**Calculated maximum gap near the Fermi level and defect formation energy of point defects in crystals that contain silicon**

This table holds calculated values of the maximum gap near the Fermi level and defect formation energy for 11 point defects in crystals that contain silicon. All calculations used r2SCAN and were run in GPAW.

```
crystal    crystal structure                                                       defect  max. gap near the Fermi level (eV)  defect formation energy (eV)
Si5GeN8                   Pm                            Ar interstitial, cell of 29 atoms                               4.607                           3.3
YScSi2O7                  C2                    O vacancy (site 1 of 4), cell of 32 atoms                               3.116                           6.3
Si2Ge                   Imm2                             H interstitial, cell of 31 atoms                               0.571                           1.7
Si7SnC8                   Cm                    C vacancy (site 5 of 8), cell of 31 atoms                               0.408                           4.8
SiGe                    Imm2  Si-on-Ge antisite (next to 3 Ge and 1 Si), cell of 32 atoms                               0.695                           0.0
SiGeSn2                P-4m2                          Si-on-Ge antisite, cell of 32 atoms                               0.279                           0.2
BaTiSi3O9              P-6c2                             H interstitial, cell of 29 atoms                               3.659                           1.6
SiGeO4                P2_1/c                                 Ge vacancy, cell of 35 atoms                               3.249                          11.9
SiGe5N8                   Pm                    N vacancy (site 3 of 8), cell of 27 atoms                               0.678                           2.8
SiC                 wurtzite                           C-on-Si antisite, cell of 36 atoms                               2.579                           3.2
GeSiC2                 P-4m2   Ge-on-C antisite (next to 2 Ge and 2 Si), cell of 32 atoms                               0.376                           4.1
```

At the top of the range in maximum gap near the Fermi level sits the Ar interstitial in Si5GeN8 with 4.607 eV, and at the bottom the Si-on-Ge antisite in SiGeSn2 with 0.279 eV. No clear tendency links the maximum gap near the Fermi level to the defect formation energy in this table. The mean maximum gap near the Fermi level is 3.341 eV among the 3 crystals that contain oxygen and 1.274 eV among all others. Keep in mind that these are neutral defects, and that their energies assume atoms are exchanged with the pure elements.